## Crystals of space group P3m1: density, volume per atom and band gap

This table holds calculated density, volume per atom and band gap for 14 crystals of space group P3m1. The method was MS2, and the program was VASP. The mean atomic mass is not a calculated result but follows from the formula.

| crystal | density (g/cm³) | volume per atom (Å³) | mean atomic mass (u) | band gap (eV) |
|---|---|---|---|---|
| YAl2N3 | 4.02 | 12.7 | 31 | 2.40 |
| Ca2AsBr | 3.06 | 31.9 | 59 | 2.19 |
| SiGe | 3.91 | 21.4 | 50 | 0.97 |
| AlGaSbAs | 4.76 | 25.6 | 73 | 0.69 |
| K5NaSb2 | 2.35 | 40.9 | 58 | 0.66 |
| Cd2TeSe | 5.68 | 31.6 | 108 | 0.54 |
| HgPb5Te3S3 | 6.38 | 37.2 | 143 | 0.22 |
| ZrWMo4N6 | 10.00 | 10.3 | 62 | 0.00 |
| Si3Sn4C | 4.83 | 24.5 | 71 | 0.00 |
| TiNbWC3 | 9.51 | 10.5 | 60 | 0.00 |
| HfTaNbN3 | 12.51 | 10.9 | 82 | 0.00 |
| ZrNbWC3 | 9.86 | 11.3 | 67 | 0.00 |
| Ti2MoCN2 | 6.52 | 9.8 | 39 | 0.00 |
| HfNbWC3 | 12.19 | 11.1 | 82 | 0.00 |

Broadly, volume per atom falls as density rises. The tendency fails for HgPb5Te3S3 and SiGe: density 6.38 g/cm³ against 3.91 g/cm³, volume per atom 37.2 Å³ against 21.4 Å³. The crystal with the higher density, HgPb5Te3S3, has the larger volume per atom. HgPb5Te3S3 is denser than SiGe despite a larger volume per atom. Its atoms are heavier on average, at 143 u against 50 u, and that accounts for the difference. Volume per atom values of 11.1 Å³ for HfNbWC3 and 9.8 Å³ for Ti2MoCN2 give another exception: the volume per atom of HfNbWC3 is larger, although its density is higher (12.19 g/cm³ against 6.52 g/cm³). The mean atomic mass of HfNbWC3, 82 u, exceeds that of Ti2MoCN2, 39 u, enough to make HfNbWC3 the denser of the two although its volume per atom is larger. The volume per atom shows no steady trend along TiNbWC3 10.5 Å³, ZrNbWC3 11.3 Å³, HfNbWC3 11.1 Å³, where a single element is replaced by the next one down its group. For the 4 crystals that contain tungsten, the volume per atom averages 10.8 Å³. The remaining crystals average 24.6 Å³.